We calculated the work function and density of states near the Fermi level of 8 films with (010) faces that contain oxygen with PBE, using CP2K 2026.2. The results are collected in the table. Structure relaxation had been done in advance, with PBEsol.

```
crystal        crystal structure    film  work function (eV)  DOS within 0.2 eV of the Fermi level (states/eV per atom)
RhWS2O2(010)                Cmmm   4.0 Å                 5.9                                                       1.46
RuGeO4(010)                 Cmmm   9.5 Å                 6.3                                                       0.56
RuWO4(010)                  Cmmm   3.4 Å                 5.8                                                       1.08
TaCrO4(010)                 Cmmm   9.8 Å                 5.4                                                       0.14
SrFeCuO3(010)               Amm2   3.9 Å                 3.9                                                       0.31
NbWO4(010)                  Cmmm  14.1 Å                 5.1                                                       0.47
LiNb2O5(010)                Pmmn  18.2 Å                 3.2                                                       0.16
TaNbW2O8(010)               Cmm2  10.5 Å                 4.4                                                       0.41
```

The highest density of states near the Fermi level in the table was found for RhWS2O2(010), at 1.46 states/eV per atom. The lowest density of states near the Fermi level was that of TaCrO4(010), at 0.14 states/eV per atom. Crystals with a higher density of states near the Fermi level mostly had a larger work function as well, though not in every case. Comparing SrFeCuO3(010) with TaCrO4(010) gave an exception. SrFeCuO3(010) had a higher density of states near the Fermi level, 0.31 states/eV per atom against 0.14 states/eV per atom, and still a work function that was smaller, 3.9 eV against 5.4 eV. The mean density of states near the Fermi level was 0.85 states/eV per atom among the 4 crystals that contain tungsten and 0.29 states/eV per atom among the rest.